### Calculated values of band gaps: crystals that contain germanium

Listed here are 15 crystals that contain germanium together with their band gaps, as calculated in SIESTA at the PBEsol level. The crystal structures were relaxed beforehand with HSE06. Mean atomic masses are taken from the chemical formula rather than from the calculations.

| crystal | structure | mean atomic mass (u) | band gap (eV) |
|---|---|---|---|
| Ge3N4 | P6_3/m | 39 | 2.3 |
| Nb2Co2SiGe | P-4m2 | 67 | 0.9 |
| ZnCu2GeS4 | P1 | 49 | 0.6 |
| Ge3PbTe4 | Cm | 117 | 0.5 |
| Ge3PbTe4 | Pm | 117 | 0.5 |
| CdAg2GeS4 | Pmn2_1 | 66 | 0.7 |
| ZnCu2GeS4 | I-42m | 49 | 0.7 |
| Si3Ge3N8 | C2 | 30 | 3.1 |
| Nb4Co4SiGe3 | P-43m | 71 | 1.0 |
| Ge3PbTe4 | R3m | 117 | 0.5 |
| Ca2GeO4 | I4/mmm | 31 | 3.1 |
| NbCoGe | half-Heusler | 75 | 1.1 |
| Sc2Ge2O7 | C2/m | 32 | 4.4 |
| ZnCu2GeS4 | Aem2 | 49 | 0.7 |
| ZrTi2GeO8 | Cmmm | 32 | 1.8 |

As a rule, though not always, a higher mean atomic mass comes with a smaller band gap. NbCoGe does not follow this pattern: its mean atomic mass is higher than that of ZnCu2GeS4 (P1) (75 u against 49 u), yet its band gap is larger (1.1 eV against 0.6 eV). Crystals that contain oxygen, of which there are 3, have a mean band gap of 3.1 eV. The rest average 1.1 eV.